**Table of maximum gap near the Fermi level and maximum shift of a host atom for point defects in crystals that contain lithium**

This section reports maximum gap near the Fermi level and maximum shift of a host atom of 20 point defects in crystals that contain lithium, computed with PBEsol in the unnamed code.

```
crystal      crystal structure                                                                      defect  max. gap near the Fermi level (eV)  max. shift of a host atom (Å)
KNaLi6Pb2O8                 P1                                           Na interstitial, cell of 37 atoms                                1.83                          1.240
Li2MnO3                   C2/m                                  Li vacancy (site 2 of 3), cell of 35 atoms                                1.70                          0.119
Li3Al2GaO6                C2/m                                  Li vacancy (site 1 of 2), cell of 47 atoms                                5.20                          0.100
Li2BrCl                   P3m1                                           Li interstitial, cell of 37 atoms                                4.88                          0.295
Li3PSe2S2                   C2                                                Se vacancy, cell of 31 atoms                                1.95                          1.055
KLi4NbO5                   P-1                                         Li-on-Nb antisite, cell of 44 atoms                                3.23                          0.414
NaLiAl2Se4              C222_1                                                Na vacancy, cell of 31 atoms                                2.47                          0.492
Li2In2SeS3                  C2                                                Se vacancy, cell of 47 atoms                                2.13                          0.560
Cs2LiGaF6                P-3m1                                           Li interstitial, cell of 31 atoms                                6.02                          0.553
LiAl5O8                   Pmna                                   O vacancy (site 2 of 3), cell of 27 atoms                                2.62                          0.159
Li3TaO4                 Pmn2_1                                         Li-on-Ta antisite, cell of 32 atoms                                3.36                          0.717
Na3Li3CdBr8               C2/m                           Cd-on-Na antisite (site 1 of 2), cell of 30 atoms                                2.92                          0.060
LiCr3O8                   Pnnm                                            O interstitial, cell of 49 atoms                                0.46                          0.362
LiGdSe2                   R-3m                                                Li vacancy, cell of 27 atoms                                1.06                          0.062
Li5TaO5                   C2/m                           Ta-on-Li antisite (site 2 of 3), cell of 33 atoms                                2.53                          0.263
Li2S              antifluorite                                                Li vacancy, cell of 47 atoms                                3.28                          0.166
LiF                  rock salt                                           Li interstitial, cell of 55 atoms                                8.97                          0.389
LiGaMo2O8                  P-1                                   O vacancy (site 4 of 8), cell of 23 atoms                                1.79                          0.658
LiTa2AgO6                   R3                                  Ta vacancy (site 1 of 2), cell of 39 atoms                                2.31                          0.923
LiCl                      Immm  Cl interstitial, +1.5% biaxial strain in the (110) plane, cell of 55 atoms                                3.75                          0.764
```

Of the crystals listed, the Na interstitial in KNaLi6Pb2O8 has the largest maximum shift of a host atom, at 1.240 Å, and the Cd-on-Na antisite in Na3Li3CdBr8 the smallest, at 0.060 Å. No clear dependence of the maximum shift of a host atom on the maximum gap near the Fermi level can be read from the table.